**Calculated Poisson's ratio and mean nearest-neighbour distance, crystals that contain scandium**

Below are Poisson's ratio and mean nearest-neighbour distance for 10 crystals that contain scandium. All numbers come from our own PET-MAD-S 1.6 calculations in UPET 0.3.1.

| crystal | Poisson's ratio | mean nearest-neighbour distance (Å) |
|---|---|---|
| MgSc (CsCl type) | 0.2438 | 3.119 |
| YMgScOs (F-43m) | 0.3385 | 2.980 |
| Na3Sc3Ag6AsP5 (P3) | 0.2755 | 2.667 |
| ScZn2Se3F (P-6m2) | 0.3925 | 2.510 |
| YScIn2N4 (Pmm2) | 0.2638 | 2.299 |
| Sc2AlIn3N6 (Fmmm) | 0.2385 | 2.186 |
| Sc3AlInN5 (P2/m) | 0.2212 | 2.180 |
| ScBN2 (P4/mmm) | 0.2346 | 2.104 |
| YSc4Al2InN8 (Cm) | 0.3481 | 2.011 |
| ScAl2GaN4 (P-42m) | 0.2890 | 1.939 |

The mean nearest-neighbour distance is largest for MgSc (3.119 Å) and smallest for ScAl2GaN4 (1.939 Å). The Poisson's ratio and the mean nearest-neighbour distance vary here without any clear connection.